# Worked example: surface energy and band gap of films that contain phosphorus

Using ABINIT 10.8.3 with PBEsol, surface energy and band gap were computed for 10 films that contain phosphorus, and these values make up the table below.

```
crystal         crystal structure    film  surface energy (J/m²)  band gap (eV)
TaP4(101)                  P4/mmm   8.1 Å                    1.0            0.0
Ce2AsP(11-20)                R-3m   4.1 Å                    1.3            0.0
AlGa2P3(100)                 Imm2   5.8 Å                    1.0            0.4
Al2GaP3(11-20)               P3m1   5.8 Å                    1.0            0.4
Ga3InP4(010)                   Cm   5.9 Å                    0.8            0.4
BP(110)               zinc blende   6.4 Å                    2.2            0.5
K4HgP2(11-20)                R-3m  14.0 Å                    0.3            0.6
Ga5SbP4(100)                I-4m2   3.9 Å                    0.6            0.9
GaP(10-10)               wurtzite   6.6 Å                    0.7            1.4
GaInP2(100)                Pmn2_1   4.0 Å                    0.6            1.8
```

Of all entries, BP(110) shows the highest surface energy (2.2 J/m²), while K4HgP2(11-20) shows the lowest (0.3 J/m²). As a rule, though not without exceptions, a higher surface energy goes with a smaller band gap in this table.

Against the tendency, BP(110) combines a higher surface energy than TaP4(101) (2.2 J/m² against 1.0 J/m²) with a band gap that is larger (0.5 eV against 0.0 eV). Likewise, compare GaP(10-10) with K4HgP2(11-20). The surface energy of GaP(10-10) is higher (0.7 J/m² versus 0.3 J/m²), and still its band gap of 1.4 eV is larger than that of K4HgP2(11-20), which is 0.6 eV.